Below are volume per atom and density of 15 crystals of space group I-43d, calculated with r2SCAN using VASP. Only the mean atomic mass is not a calculated value. It follows from the formula.

```
crystal    mean atomic mass (u)  volume per atom (Å³)  density (g/cm³)
La4Bi3                   168.94                 34.40             8.15
La3Pt3Sb4                148.90                 25.37             9.75
La4Sb3                   131.56                 32.81             6.66
La3Au3As4                130.73                 23.74             9.15
La4Rh3                   123.48                 25.92             7.91
Ba4As3                   110.58                 35.49             5.17
Zr3Ni3Sb4                 93.68                 18.80             8.28
Lu2C3                     77.19                 12.76            10.05
Ge3As4                    73.94                 23.18             5.30
Ga                        69.72                 17.92             6.46
Sn3N4                     58.88                 14.85             6.58
Y2C3                      42.77                 14.00             5.07
Ge3N4                     39.13                 11.30             5.75
Al                        26.98                 17.14             2.61
Si3N4                     20.04                  9.55             3.49
```

The mean atomic mass and the volume per atom tend to move together: higher mean atomic mass, larger volume per atom. An exception: La3Pt3Sb4 has a higher mean atomic mass than Ba4As3 (148.90 u, 110.58 u), and still its volume per atom is smaller (25.37 Å³, 35.49 Å³).

The volume per atom ranges from 9.55 Å³ for Si3N4 to 35.49 Å³ for Ba4As3. The volume per atom averages 11.90 Å³ over the 3 crystals that contain nitrogen and 23.46 Å³ over the rest.